### Calculated band gaps of crystals that contain gallium

The following table contains calculated values of band gaps for 9 crystals that contain gallium. The calculations were carried out in Quantum ESPRESSO 7.5 with WC. For the relaxation of the crystal structures, which was done before these calculations, PBEsol had been used. The mean atomic mass in the table is not a result of the calculations. It follows directly from the formula.

| crystal | structure | mean atomic mass (u) | band gap (eV) |
|---|---|---|---|
| Ga7As2P3N2 | Cm | 54.2 | 0.400 |
| Ga3InSb4 | P-4m2 | 101.4 | 0.000 |
| Ga3InN4 | P-4m2 | 47.5 | 0.793 |
| KGaSiO4 | P6_3 | 28.7 | 4.004 |
| YGaO3 | P3m1 | 41.3 | 1.373 |
| GaPb2BiO6 | P4/mmm | 78.9 | 0.000 |
| Ga2PN | P3m1 | 46.1 | 0.000 |
| ScAlGaInN4 | Pm | 39.1 | 1.777 |
| Sc5GaN6 | P-3m1 | 31.5 | 0.194 |

As a rule, crystals with a higher mean atomic mass are seen to have a smaller band gap, although there are exceptions. The trend does not hold everywhere. Compared with Ga2PN, Ga7As2P3N2 has a higher mean atomic mass (54.2 u against 46.1 u), but its band gap is larger (0.400 eV against 0.000 eV). For the 3 crystals that contain oxygen, the band gap averages 1.792 eV. The remaining crystals average 0.527 eV.